We calculated the band gaps of 9 crystals of space group R3m. The calculations used HSE06 and were run in PySCF. All structures come from an earlier relaxation with r2SCAN. The mean atomic mass comes from the formula, not from the calculations.

| crystal | mean atomic mass (u) | band gap (eV) |
|---|---|---|
| KClO3 | 25 | 6.7 |
| B2AsP | 32 | 1.8 |
| CsClO3 | 43 | 7.0 |
| Si2GeSn | 62 | 0.5 |
| AlInAsP | 62 | 1.4 |
| AlInSbP | 74 | 0.7 |
| InCdAsS | 84 | 0.7 |
| AlInSbAs | 85 | 0.2 |
| InAlSb2 | 96 | 1.0 |

The band gap ranges from 0.2 eV for AlInSbAs to 7.0 eV for CsClO3. The band gap and the mean atomic mass tend to move in opposite directions. A larger band gap usually comes with a lower mean atomic mass. InAlSb2 and Si2GeSn go against this. InAlSb2 has a larger band gap (1.0 eV against 0.5 eV), yet its mean atomic mass is higher (96 u against 62 u). Of the crystals in the table, 5 contain indium. They average 0.8 eV in band gap. The remaining crystals average 4.0 eV.